A survey of crystals of space group Pmmm: computed Poisson's ratios

Gathered in the table are 9 crystals of space group Pmmm, together with their Poisson's ratios as calculated with SevenNet using SevenNet-0. Unlike the other entries, the mean atomic mass is taken from the formula rather than from the calculations.

\begin{tabular}{lrr}
\hline
crystal & mean atomic mass (u) & Poisson's ratio \\
\hline
VFeCoNi & 56 & 0.3716 \\
Hf2SiSnO8 & 53 & 0.3165 \\
Ni2PdPt & 105 & 0.3672 \\
MnFeCoPt & 91 & 0.3587 \\
Ti2SiSnO8 & 31 & 0.3024 \\
Cs2CdPbBrCl5 & 84 & 0.3402 \\
Zr2SiSnO8 & 38 & 0.3187 \\
FeCoNiRe & 90 & 0.3642 \\
Ti2INF2 & 46 & 0.2915 \\
\hline
\end{tabular}

Ti2INF2 has the lowest Poisson's ratio in the table, 0.2915, whereas that of VFeCoNi, 0.3716, is the highest. The data suggest that the mean atomic mass is generally higher in crystals whose Poisson's ratio is higher. One departure from the trend concerns VFeCoNi and MnFeCoPt. Although the Poisson's ratio of VFeCoNi is higher, at 0.3716 compared with 0.3587, its mean atomic mass is lower, 56 u against 91 u. In the sequence Ti2SiSnO8 0.3024, Zr2SiSnO8 0.3187, Hf2SiSnO8 0.3165, which differs only in one element taken from successive rows of a group, the Poisson's ratio goes up at some steps and down at others.